This brief covers 8 point defects in crystals that contain nitrogen. Their change in volume per atom and distance to the site's neighbours were calculated with PBEsol, run in the unnamed code.

\begin{tabular}{lrrrr}
\hline
crystal & crystal structure & defect & change in volume (\%) & mean distance to neighbours (Å) \\
\hline
CuPN2 & I-42d & 10\% Mo & 2.69 & 1.928 \\
Ti2GaN & P6\_3/mmc & Zn-doped, cell of 32 atoms & 0.09 & 2.871 \\
Al2GaIn3N6 & Cm & As-doped, cell of 48 atoms & 2.98 & 2.379 \\
TiNbCN & R3m & 25\% Cl & 6.31 & 2.408 \\
In3AsPN & P3m1 & Ge-doped, cell of 54 atoms & -0.11 & 2.568 \\
ScInN2 & R-3m & 25\% Ti, +1.6\% biaxial strain in the (0001) plane & -1.69 & 2.222 \\
YSc2InN4 & I4/mmm & Hf-doped, cell of 32 atoms & -0.03 & 2.266 \\
AlGa3In2N6 & P3m1 & 16.7\% Ge & 12.60 & 2.467 \\
\hline
\end{tabular}

The largest distance to the site's neighbours belongs to Zn-doped Ti2GaN and the smallest distance to the site's neighbours to CuPN2 with 10% Mo. In this table the change in volume per atom and the distance to the site's neighbours show no clear relation. Crystals that contain gallium (3 in the table) average 2.572 Å in distance to the site's neighbours, and the rest 2.278 Å.